## A table of crystals of space group P3m1 and their mean nearest-neighbour distance and formation energy

Below you will find 10 crystals of space group P3m1, each with its mean nearest-neighbour distance and formation energy. These numbers were calculated, not measured: the method is PBEsol, and the program is GPAW 26.7.0.

| crystal | mean nearest-neighbour distance (Å) | formation energy (eV/atom) |
|---|---|---|
| Hf3Ta2 | 3.029 | 0.2092 |
| AuGe2SbTe5 | 2.901 | -0.0693 |
| AgAu2Sn2 | 2.791 | -0.0813 |
| Cu2AuI3 | 2.607 | -0.1839 |
| Ca2PH | 2.512 | -0.8238 |
| Ge4TeSe4S3 | 2.502 | -0.1628 |
| Ge15Pb | 2.475 | 0.0618 |
| CoPt4Ru2Si2Ge2 | 2.473 | -0.2611 |
| NaYSO | 2.261 | -1.9588 |
| SrAlSiH | 2.118 | -0.4676 |

As a general tendency, the mean nearest-neighbour distance is larger where the formation energy is higher. The trend is not followed by Ge15Pb and Cu2AuI3. The formation energy of Ge15Pb is higher (0.0618 eV/atom, against -0.1839 eV/atom for Cu2AuI3), while the mean nearest-neighbour distance of Ge15Pb, at 2.475 Å, is smaller than the 2.607 Å of Cu2AuI3. The mean nearest-neighbour distance runs from 2.118 Å for SrAlSiH up to 3.029 Å for Hf3Ta2.